**Distance to the site's neighbours and substitution energy of molybdenum-doped crystals that contain vanadium from calculation**

The following table reports calculated distance to the site's neighbours and substitution energy for 9 molybdenum-doped crystals that contain vanadium, obtained with PBEsol in VASP.

```
crystal,crystal structure,defect,mean distance to neighbours (Å),substitution energy (eV)
V,bcc,"Mo-doped, cell of 32 atoms",2.579,-0.3
ZrV2,cubic Laves,"Mo-doped, cell of 24 atoms",2.975,-0.1
V3Si,Pm-3n,"Mo-doped, cell of 32 atoms",2.726,-0.1
Zr3VC4,Pm-3m,"Mo-doped, cell of 32 atoms",2.292,0.1
Zr2V3Fe,R-3m,"Mo-doped, cell of 24 atoms",2.956,0.3
VCoSb,half-Heusler,"Mo-doped, cell of 24 atoms",2.457,1.0
VCu3S4,I-42m,"Mo-doped, cell of 32 atoms",2.242,1.2
TaVC2,I4_1/amd,"Mo-doped, cell of 32 atoms",2.157,1.2
Li2VCuS4,P-42m,"Mo-doped, cell of 32 atoms",2.242,1.7
```

The largest distance to the site's neighbours in the table belongs to Mo-doped ZrV2 (2.975 Å) and the smallest distance to the site's neighbours to Mo-doped TaVC2 (2.157 Å). The distance to the site's neighbours and the substitution energy are inversely correlated: where the distance to the site's neighbours is larger, the substitution energy is usually lower. This trend is not without exceptions. Mo-doped Zr2V3Fe has a larger distance to the site's neighbours than Mo-doped V (2.956 Å against 2.579 Å), yet its substitution energy is higher (0.3 eV against -0.3 eV). The 3 crystals that contain zirconium have a mean distance to the site's neighbours of 2.741 Å, compared with 2.401 Å for the remaining crystals. Only neutral defects are considered here, and the energies assume that atoms are exchanged with the pure elements.